# Defect formation energy and density of states near the Fermi level across point defects in crystals that contain platinum

The table lists the defect formation energy and density of states near the Fermi level of 8 point defects in crystals that contain platinum, calculated with LDA in Quantum ESPRESSO 7.5.

```
crystal      crystal structure                                                                               defect  defect formation energy (eV)  DOS within 0.4 eV of the Fermi level (states/eV per atom)
FeNi3Pt4                 P-4m2                          Fe-on-Ni antisite (next to 4 Ni and 8 Pt), cell of 32 atoms                          -0.2                                                       1.21
YPt2               cubic Laves                                                   Pt-on-Y antisite, cell of 24 atoms                           3.5                                                       0.58
YCu4Pt                   F-43m                                                          Y vacancy, cell of 23 atoms                           4.4                                                       0.41
TiPd2PtSi4                  Pm                                                  Pd-on-Ti antisite, cell of 32 atoms                           1.2                                                       0.38
Al5Ni2Cu2Pt               P3m1                                                    Ni interstitial, cell of 31 atoms                          -0.8                                                       0.33
In2Pt10AsP                Pmmm                                                  As-on-In antisite, cell of 28 atoms                           2.0                                                       0.31
NiPtSi2                   P4mm                                                         Ni vacancy, cell of 31 atoms                           1.9                                                       0.28
PdPtSi2                 Pmn2_1  Si vacancy (site 2 of 2), +1.6% biaxial strain in the (001) plane, cell of 31 atoms                           1.4                                                       0.24
```

Of all entries, the Fe-on-Ni antisite in FeNi3Pt4 reaches the highest density of states near the Fermi level (1.21 states/eV per atom), while the Si vacancy in PdPtSi2 stays at the lowest (0.24 states/eV per atom). Across these crystals, the density of states near the Fermi level does not follow the defect formation energy in any clear way.